## Crystals that contain aluminium: longitudinal speed of sound and electron mean free path at 300 K

The table lists longitudinal speed of sound and electron mean free path at 300 K for 13 crystals that contain aluminium, calculated with r2SCAN in the unnamed plane-wave code.

```
crystal,structure,longitudinal speed of sound (km/s),electron mean free path at 300 K (nm)
TiAlNi2,Heusler,6.61,2.36
TiAl,NiAs type,7.01,3.24
TaAlIr2,P4/mmm,5.27,18.38
Al2NiRu,Heusler,6.85,27.30
Al2CoCu,Heusler,6.61,10.88
TaAlCoNi,P4mm,5.68,7.69
Al3NiPtIr,P4mm,5.34,17.31
AlCuRh,half-Heusler,4.68,5.21
LuAl3,Cu3Au type,5.65,20.47
Al2NiRu,P4/mmm,7.00,17.96
NbAlWC,P-6m2,6.34,7.07
YAl2,cubic Laves,6.66,7.64
TaAl6W,Cmmm,6.37,5.95
```

The longitudinal speed of sound does not follow the electron mean free path at 300 K in any clear way here. Longitudinal speed of sound ranges from 4.68 km/s for AlCuRh to 7.01 km/s for TiAl.